19 crystals that contain aluminium. Columns: minimum optical phonon frequency and elastic constant C33. Values calculated with PBEsol, run in the unnamed plane-wave code.

```
crystal,min. optical phonon at Γ (cm⁻¹),C33 (GPa)
AlGaCO (P3m1),154.4,103
TaAlCoRh (P4mm),131.3,336
Zr3Al3Cu2Rh (P-62m),127.5,189
Ti3AlN4 (P3m1),117.8,258
Ta2Al3Ni (P6_3/mmc),113.0,364
AlCu2Pt (I-4m2),111.7,234
Ti3TaAl2N2 (P3m1),88.8,322
TiAlPt2 (P4mm),85.4,314
AlCuAg (P3m1),84.4,221
Al4GaSb5 (I-4),71.9,81
Al3As2P (P3m1),65.3,149
AlGa4P2N3 (R3m),61.8,281
AlGaIn2Se6 (R3),52.0,107
Al2GaSb2As (P3m1),42.1,114
AlGaIn4P6 (P3m1),36.1,147
Al4GaSb5 (R3m),34.1,104
TiAlW (P-6m2),-99.5,418
CaZrAl2O6 (P4/mmm),-240.7,385
YAlN2 (P-6m2),-351.9,298
```

The table gives no clear link between minimum optical phonon frequency and elastic constant C33. 3 crystals contain antimony. Their mean elastic constant C33 is 100 GPa, against 258 GPa for the rest.

Phonon table: frequencies listed as negative are imaginary. Any imaginary frequency means the structure is unstable in this form.